Calculations with PBE, run in the unnamed plane-wave code, provide the band gap, maximum zone-centre phonon frequency without LO shift and minimum optical phonon frequency of the 8 crystals of space group I4/mmm that contain oxygen listed below. The mean atomic mass is obtained from the formula, not from the computational results.

| crystal | band gap (eV) | max. phonon at Γ, no LO shift (cm⁻¹) | min. optical phonon at Γ (cm⁻¹) | mean atomic mass (u) |
|---|---|---|---|---|
| CsAgO | 1.458 | 464 | 35.2 | 85.59 |
| SrLi2Ta2O7 | 2.237 | 755 | 67.1 | 47.95 |
| Li2Nb2PbO7 | 1.584 | 763 | -144.9 | 43.24 |
| Sr4TaNbAl2O12 | 0.840 | 924 | -149.4 | 43.51 |
| Ba3Sn2O7 | 1.663 | 616 | 68.9 | 63.45 |
| NaLiO | 0.412 | 561 | -121.1 | 15.31 |
| Zr3GeO8 | 0.000 | 657 | -527.9 | 39.52 |
| BaO2 | 2.311 | 877 | 132.8 | 56.44 |

Of all the entries, BaO2 shows the highest minimum optical phonon frequency (132.8 cm⁻¹) and Zr3GeO8 the lowest (-527.9 cm⁻¹). As a rule, those crystals whose minimum optical phonon frequency is higher also have a band gap that is larger. Not every pair follows the trend. CsAgO, whose minimum optical phonon frequency is higher than that of Li2Nb2PbO7 (35.2 cm⁻¹ versus -144.9 cm⁻¹), has a band gap of 1.458 eV, which is smaller than the 1.584 eV found for Li2Nb2PbO7.

The negative entries among the phonon frequencies represent imaginary modes, and a structure that has them is not stable in the form for which they were computed.